Minimum direct gaps for a set of crystals of 5 elements

The entries in the table are the minimum direct gaps of 11 crystals of 5 elements, computed with LDA in Quantum ESPRESSO. The geometries entering these calculations come from an earlier relaxation with r2SCAN. The column with the mean atomic mass is taken from the formula of each crystal rather than computed.

| crystal | minimum direct gap (eV) | mean atomic mass (u) |
|---|---|---|
| CaH2CClO3 (C2/m) | 3.62 | 17 |
| MgZn2CdSi2O8 (C2) | 2.63 | 32 |
| MgAl2Ga2CdO8 (Imm2) | 2.82 | 33 |
| NaSrHfNbO6 (F-43m) | 2.48 | 48 |
| LaTiAlPbO6 (P4_2/mmc) | 2.29 | 52 |
| BaNaHfNbO6 (F-43m) | 2.42 | 53 |
| NaHfNbPbO6 (F-43m) | 2.58 | 60 |
| Cs2K3LiTeO2 (P-4m2) | 0.51 | 61 |
| MgAg2HgAs2S6 (P1) | 1.39 | 65 |
| Cs2K3AgTeO2 (P-4m2) | 1.09 | 72 |
| CsRbPdIBr5 (Imm2) | 0.28 | 95 |

Of the crystals listed, CaH2CClO3 has the largest minimum direct gap, 3.62 eV, and CsRbPdIBr5 the smallest, 0.28 eV. If the crystals are compared in pairs, the one with the higher mean atomic mass mostly has the smaller minimum direct gap. The trend does not hold for NaHfNbPbO6 and LaTiAlPbO6. With 60 u, NaHfNbPbO6 has the higher mean atomic mass (against 52 u for LaTiAlPbO6), but its minimum direct gap is larger: 2.58 eV against 2.29 eV. Among the entries, 3 crystals contain caesium. Their minimum direct gap averages 0.63 eV, while the others average 2.53 eV. NaHfNbPbO6 and Cs2K3LiTeO2 have nearly the same mean atomic mass (60 u and 61 u), but clearly different values of minimum direct gap, 2.58 eV and 0.51 eV.